**Results for crystals of two elements: formation energy, density and mean nearest-neighbour distance**

The table lists the formation energy, density and mean nearest-neighbour distance of 8 crystals of two elements, calculated with HSE06 in the unnamed code.

```
crystal,structure,formation energy (eV/atom),density (g/cm³),mean nearest-neighbour distance (Å)
Re3Ge,Pm-3n,0.491,18.051,2.511
AlCu2,P4/nmm,-0.039,6.229,2.503
Pt3Re,I4/mmm,-0.079,21.703,2.728
MoN,WC type,-0.253,9.273,2.162
Nb3Ge,Pm-3n,-0.377,8.646,2.640
Al3Ir2,P-3m1,-0.906,10.037,2.496
Si3N4,P6_3/m,-1.186,3.209,1.730
GeO2,P3_121,-1.683,4.117,1.739
```

The formation energy ranges from -1.683 eV/atom for GeO2 to 0.491 eV/atom for Re3Ge. As a rule, the formation energy is higher for the crystals whose mean nearest-neighbour distance is larger. The tendency does not hold for Pt3Re and Re3Ge. Although Pt3Re has the larger mean nearest-neighbour distance, 2.728 Å against 2.511 Å, its formation energy of -0.079 eV/atom is lower than the 0.491 eV/atom of Re3Ge.